## Computed lattice parameter a, longitudinal speed of sound and minimum optical phonon frequency: crystals of space group P-4m2 that contain palladium

The table lists lattice parameter a, longitudinal speed of sound and minimum optical phonon frequency for 10 crystals of space group P-4m2 that contain palladium, calculated with PET-OMat-S in UPET 0.3.1.

```
crystal      a (Å)  longitudinal speed of sound (km/s)  min. optical phonon at Γ (cm⁻¹)
Sc2Pd3Ru3C2  4.113                                5.45                             64.0
MnCo2Ni4Pd   3.589                                5.35                            132.2
Hf2CoPd3Si4  3.827                                5.19                             70.1
MnFeNi3Pd3   3.732                                5.14                            108.0
MnCoNi3Pd3   3.704                                5.03                            106.4
NiPd2RuGe2   3.717                                4.60                             68.7
FeNi3PdPt3   3.774                                4.55                             87.6
NiPd2IrGe2   3.749                                4.37                             63.0
Fe2Pd3Pt3    3.900                                4.34                             80.9
MnCoPd3Pt3   3.904                                4.28                             80.2
```

Longitudinal speed of sound ranges from 4.28 km/s for MnCoPd3Pt3 to 5.45 km/s for Sc2Pd3Ru3C2. In this table the lattice parameter a and the longitudinal speed of sound show no clear relation. Among the 3 crystals that contain platinum, the mean longitudinal speed of sound is 4.39 km/s. Among the others it is 5.02 km/s.